We used UPET 0.3.1 with PET-OMAD-S to calculate the transverse speed of sound, Poisson's ratio, Young's modulus and elastic constant C11 of 9 crystals of space group P2_13. The table shows the values.

```
crystal  transverse speed of sound (km/s)  Poisson's ratio  Young's modulus (GPa)  C11 (GPa)
PdBiSe                                1.8            0.347                     82      136.2
PdAsSe                                2.2            0.343                     97      161.2
ZrSO                                  3.2            0.332                    138      199.1
PdAsS                                 2.5            0.331                    111      175.7
AlRu                                  3.1            0.324                    204      289.8
TcSi                                  3.6            0.307                    265      334.2
RuSi                                  3.3            0.306                    237      285.0
Na3PSe3                               1.8            0.278                     27       32.8
IrSbS                                 2.9            0.256                    218      290.6
```

- Where the transverse speed of sound is higher, the Young's modulus is usually higher too.
- An exception is ZrSO. Its transverse speed of sound is higher than that of IrSbS (3.2 km/s against 2.9 km/s), but its Young's modulus is lower: 138 GPa against 218 GPa.
- Crystals that contain selenium (3 of them) have a mean transverse speed of sound of 1.9 km/s, compared with 3.1 km/s for the others.